The table below lists the ionisation energy, mean nearest-neighbour distance and electron affinity of 8 single layers, all calculated with PBE in GPAW.

| crystal | ionisation energy (eV) | mean nearest-neighbour distance (Å) | electron affinity (eV) |
|---|---|---|---|
| Si3C5 | 4.88 | 1.59 | 3.5 |
| Hf2TeSe3 | 4.97 | 2.72 | 4.9 |
| AlSb | 5.00 | 2.57 | 4.4 |
| NbIrS4 | 5.11 | 2.42 | 5.0 |
| CuAgI2 | 5.11 | 2.72 | 3.4 |
| ZrSe2 | 5.61 | 2.70 | 5.1 |
| Hf4SeS7 | 6.26 | 2.56 | 5.1 |
| MgSnI6 | 6.42 | 2.92 | 5.4 |

Of all the crystals in the table, MgSnI6 has the highest ionisation energy, 6.42 eV, and Si3C5 the lowest, 4.88 eV. On the whole, the ionisation energy is higher where the electron affinity is larger. This is a tendency, not a strict law. One departure from the rule is found in Hf2TeSe3, whose electron affinity of 4.9 eV is larger than the 3.4 eV of CuAgI2, while its ionisation energy of 4.97 eV is lower than the 5.11 eV of CuAgI2.